Formation energy, density and volume per atom of crystals that contain rhenium

The table covers 12 crystals that contain rhenium. Its columns give the formation energy, density and volume per atom, as calculated with SevenNet-0 in SevenNet. Unlike the other values, the mean atomic mass follows directly from the formula.

| crystal | structure | mean atomic mass (u) | formation energy (eV/atom) | density (g/cm³) | volume per atom (Å³) |
|---|---|---|---|---|---|
| Na5ReO6 | C2/m | 33.10 | -1.75 | 4.40 | 12.5 |
| Hf4Ta3NbRe4 | P2/m | 174.55 | -0.21 | 15.47 | 18.7 |
| Hf4TaNb3Re4 | P2/m | 159.87 | -0.20 | 14.17 | 18.7 |
| ZrHfRe2Si2 | Amm2 | 116.38 | -0.77 | 11.99 | 16.1 |
| RbReO4 | I4_1/a | 55.95 | -1.93 | 4.62 | 20.1 |
| K2ReI4Cl2 | I4/mmm | 93.66 | -0.98 | 4.13 | 37.6 |
| FeCoNiRe | Pmmm | 89.92 | -0.01 | 12.80 | 11.7 |
| Li5ReO6 | C2/m | 26.41 | -1.98 | 4.86 | 9.0 |
| K2ReI3Cl3 | Fmm2 | 83.50 | -1.07 | 3.86 | 35.9 |
| BaReF6 | R-3m | 54.69 | -2.73 | 5.86 | 15.5 |
| TaNbRe2 | C2/m | 161.57 | -0.19 | 16.27 | 16.5 |
| ReMo3 | Pm-3n | 118.52 | -0.10 | 12.43 | 15.8 |

Crystals with a higher mean atomic mass mostly have a higher density as well. Compare K2ReI4Cl2 and BaReF6. The mean atomic mass is 93.66 u for K2ReI4Cl2 and 54.69 u for BaReF6. The density is 4.13 g/cm³ for K2ReI4Cl2 and 5.86 g/cm³ for BaReF6. So K2ReI4Cl2 has the higher mean atomic mass but the lower density.

The lower density of K2ReI4Cl2 compared with BaReF6 comes from the space its atoms occupy. The volume per atom is 37.6 Å³ for K2ReI4Cl2 and 15.5 Å³ for BaReF6. This outweighs the heavier atoms of K2ReI4Cl2. The table holds 3 crystals that contain niobium. The mean density is 15.30 g/cm³ for these and 7.22 g/cm³ for the rest. Of the crystals in the table, TaNbRe2 has the highest density, at 16.27 g/cm³. K2ReI3Cl3 has the lowest, at 3.86 g/cm³.